Calculated band gap, density and mean nearest-neighbour distance of crystals of space group Cm

This entry covers 17 crystals of space group Cm. Their band gap, density and mean nearest-neighbour distance were calculated with r2SCAN, using the unnamed plane-wave code. The column of mean atomic mass comes from the formula, not from the calculations.

```
crystal       band gap (eV)  mean atomic mass (u)  density (g/cm³)  mean nearest-neighbour distance (Å)
La6MgPb                 0.0                   133              6.5                               3.4136
Zr3HfTi2N6              0.0                    53              7.8                               2.1941
Ti4Al3Si5               0.0                    34              3.9                               2.5637
PdPt3Si4                0.0                   100             11.1                               2.4208
Si6Ge2SnC3              0.0                    39              3.9                               2.0549
GaInSbP                 0.0                    84              5.1                               2.5040
InCuAg                  0.0                    95              9.4                               2.6986
AlIn2BSb4               0.0                    94              5.4                               2.5332
Ga3SbN4                 0.6                    48              6.3                               1.9561
B6AsN5                  0.8                    17              4.1                               1.6060
Y2ScAlN4                1.0                    38              5.1                               2.1428
Zn2AlAgS3O              1.6                    47              4.4                               2.0956
Sc2Zn2GaInO8            2.3                    38              5.2                               1.9955
WSnO5                   2.5                    55              7.1                               1.9085
AlGaO3                  4.0                    29              4.8                               1.8206
LuYO3                   4.4                    62              7.7                               2.1982
Zr3SnO8                 4.4                    43              4.9                               2.0017
```

Sorting by density roughly sorts by mean atomic mass in the same direction. The match is not exact. Zr3HfTi2N6 has a higher density than AlIn2BSb4, at 7.8 g/cm³ against 5.4 g/cm³. Yet its mean atomic mass is lower, at 53 u against 94 u. More room per atom explains why AlIn2BSb4 is less dense than Zr3HfTi2N6. The volume per atom is 29.02 Å³ for AlIn2BSb4 and 11.19 Å³ for Zr3HfTi2N6. This difference outweighs the heavier atoms of AlIn2BSb4. Density depends on nothing but these two quantities. Likewise, Ga3SbN4 has a higher density than GaInSbP, at 6.3 g/cm³ compared with 5.1 g/cm³. Its mean atomic mass of 48 u is nevertheless lower than the 84 u of GaInSbP. The volume per atom of GaInSbP is 27.30 Å³. For Ga3SbN4 it is 12.80 Å³. This is why GaInSbP is the less dense of the two despite its heavier atoms. Density is mean atomic mass divided by volume per atom. The 5 crystals that contain aluminium have a mean density of 4.7 g/cm³. The others have a mean of 6.6 g/cm³.